# Calculated elastic constant C33, Poisson's ratio and transverse speed of sound of crystals that contain cobalt

We report here the elastic constant C33, Poisson's ratio and transverse speed of sound of 11 crystals that contain cobalt. Each value comes from a SevenNet-l3i5 calculation run in SevenNet 0.13.0.

```
crystal	C33 (GPa)	Poisson's ratio	transverse speed of sound (km/s)
Ta3Co3SiGe2 (P-6)	235.4	0.37	2.1
MnCoPd3Pt3 (P-4m2)	245.1	0.33	2.3
Al2Co2Pt (I4/mmm)	247.1	0.36	2.4
VCo2MoSi2 (P-4m2)	257.6	0.39	2.7
Ti2MnCo (P4/mmm)	297.5	0.38	2.8
Ti3TaCo8 (R3m)	304.5	0.34	2.7
Al2Co9Ge (P-3m1)	319.9	0.36	2.5
TaVCo6 (P-6m2)	366.4	0.37	2.5
CoIrRu2 (I4/mmm)	368.4	0.36	2.6
TiCo6SiGe5 (P6mm)	368.7	0.33	3.0
Co2NiRh (P3m1)	402.5	0.35	2.8
```

Of all entries, Ta3Co3SiGe2 shows the lowest elastic constant C33, 235.4 GPa, and Co2NiRh the highest, 402.5 GPa. There is a general tendency for the elastic constant C33 to be higher in crystals whose transverse speed of sound is higher. An exception is found in Ti2MnCo and CoIrRu2. The transverse speed of sound is 2.8 km/s for Ti2MnCo and 2.6 km/s for CoIrRu2, so Ti2MnCo has the higher transverse speed of sound, while its elastic constant C33, 297.5 GPa, is lower than that of CoIrRu2, 368.4 GPa.